Mean nearest-neighbour distance and maximum zone-centre phonon frequency without LO shift computed for crystals of space group I4mm

Values of mean nearest-neighbour distance and maximum zone-centre phonon frequency without LO shift for 14 crystals of space group I4mm follow. They were calculated with MACE-MPA-0+D3(BJ) in MACE.

\begin{tabular}{lrr}
\hline
crystal & mean nearest-neighbour distance (Å) & max. phonon at Γ, no LO shift (cm⁻¹) \\
\hline
YMgGaO4 & 1.936 & 758 \\
Sr3HfGeO7 & 2.104 & 716 \\
ZnPb3O4 & 2.146 & 502 \\
ZrHfPb2O6 & 2.148 & 789 \\
BaLaGaO4 & 2.165 & 571 \\
Sr2CaZr2O7 & 2.181 & 760 \\
Sr3ZrHfO7 & 2.196 & 743 \\
ZnSn7O8 & 2.198 & 457 \\
KNa2AgO2 & 2.226 & 508 \\
Y2Sc4InN7 & 2.233 & 621 \\
ScBiSeO2 & 2.358 & 500 \\
MgSnS2 & 2.534 & 320 \\
Ba2Ca2BiPS & 2.941 & 382 \\
Ba2Ca2BiAsS & 2.960 & 370 \\
\hline
\end{tabular}

The largest mean nearest-neighbour distance belongs to Ba2Ca2BiAsS, at 2.960 Å. The smallest mean nearest-neighbour distance belongs to YMgGaO4, at 1.936 Å. As the mean nearest-neighbour distance rises, the maximum zone-centre phonon frequency without LO shift mostly falls. Compared with ZnPb3O4, Sr3ZrHfO7 has the larger mean nearest-neighbour distance (2.196 Å against 2.146 Å), yet its maximum zone-centre phonon frequency without LO shift of 743 cm⁻¹ is higher than the 502 cm⁻¹ of ZnPb3O4. With mean nearest-neighbour distance values of 2.181 Å and 2.198 Å, Sr2CaZr2O7 and ZnSn7O8 are close, yet their maximum zone-centre phonon frequency without LO shift differs clearly: 760 cm⁻¹ against 457 cm⁻¹.